The table gives effective hole mass, effective electron mass and band gap for 10 crystals that contain tin, calculated with PBE in CP2K. The structures used here had been relaxed with LDA. Mean atomic mass needs no calculation and is derived from the formula.

\begin{tabular}{lrrrrr}
\hline
crystal & structure & hole mass (mₑ) & mean atomic mass (u) & electron mass (mₑ) & band gap (eV) \\
\hline
BaSnS2 & P2\_1/c & 0.415 & 80.04 & 0.361 & 1.71 \\
TaSn2BiO6 & I4/m & 0.469 & 72.33 & 0.351 & 1.06 \\
ZrSnPb2O6 & P4/mmm & 0.454 & 72.03 & 0.268 & 2.36 \\
MgCdSn2O4 & P4mm & 1.430 & 54.77 & 0.456 & 0.57 \\
ZrTiSn2O6 & P4mm & 0.456 & 47.25 & 0.906 & 0.92 \\
Sr3Ti2SnO9 & P-3m1 & 1.085 & 41.42 & 1.051 & 2.64 \\
SiGeSn2O8 & Cmm2 & 1.552 & 38.84 & 0.242 & 1.71 \\
MgTiSnO5 & Cmc2\_1 & 1.391 & 33.86 & 1.349 & 3.10 \\
Ti3SnO8 & C2/m & 2.354 & 32.53 & 0.735 & 1.75 \\
Si5SnC6 & P3m1 & 0.621 & 27.60 & 0.427 & 0.74 \\
\hline
\end{tabular}

Effective hole mass ranges from 0.415 mₑ for BaSnS2 to 2.354 mₑ for Ti3SnO8. A larger effective hole mass tends to go with a lower mean atomic mass, with some exceptions. An exception is MgCdSn2O4. Its effective hole mass, 1.430 mₑ, is larger than that of Si5SnC6, 0.621 mₑ, but its mean atomic mass, 54.77 u, is higher than the 27.60 u of Si5SnC6.